**Computed volume per atom, degree of spin polarisation near the Fermi level and net spin moment per atom for crystals of space group P4mm**

We ran PBE calculations in VASP for 13 crystals of space group P4mm. The table shows the resulting volume per atom, degree of spin polarisation near the Fermi level and net spin moment per atom.

\begin{tabular}{lrrr}
\hline
crystal & volume per atom (Å³) & degree of spin polarisation (\%) & net moment per atom (μB) \\
\hline
Fe2Co3Ni3 & 11.078 & 61.4 & 1.49 \\
Ga2Fe3Co3C & 11.186 & 60.9 & 0.80 \\
SmB5P & 11.639 & 76.5 & 0.84 \\
Ga2Fe3Co3Ni2 & 11.804 & 46.5 & 1.32 \\
FeNi4Cu2Pt & 11.943 & 50.3 & 0.64 \\
ZrHfCo6B & 12.089 & 64.9 & 0.30 \\
Ga2Fe3Co3Ir2 & 12.618 & 33.5 & 1.41 \\
MnIrBi2O6 & 13.268 & 23.8 & 0.43 \\
MnFeNi3Pt3 & 13.268 & 36.7 & 1.19 \\
Al2CoPtRu2 & 13.517 & 18.9 & 0.40 \\
Al2AgPtRu2 & 14.800 & 11.2 & 0.28 \\
NiBiSO2 & 15.492 & 10.5 & 0.09 \\
Cd3CoAgAu3 & 18.154 & 47.6 & 0.18 \\
\hline
\end{tabular}

Crystals with a larger net spin moment per atom mostly have a smaller volume per atom. Compare Ga2Fe3Co3Ir2 and Ga2Fe3Co3C. Ga2Fe3Co3Ir2 has a larger net spin moment per atom (1.41 μB, against 0.80 μB for Ga2Fe3Co3C), but a larger volume per atom (12.618 Å³, against 11.186 Å³). Of all crystals here, Cd3CoAgAu3 has the largest volume per atom (18.154 Å³) and Fe2Co3Ni3 the smallest volume per atom (11.078 Å³). The 6 crystals that contain iron have a mean volume per atom of 11.983 Å³. For the others, the mean is 14.137 Å³.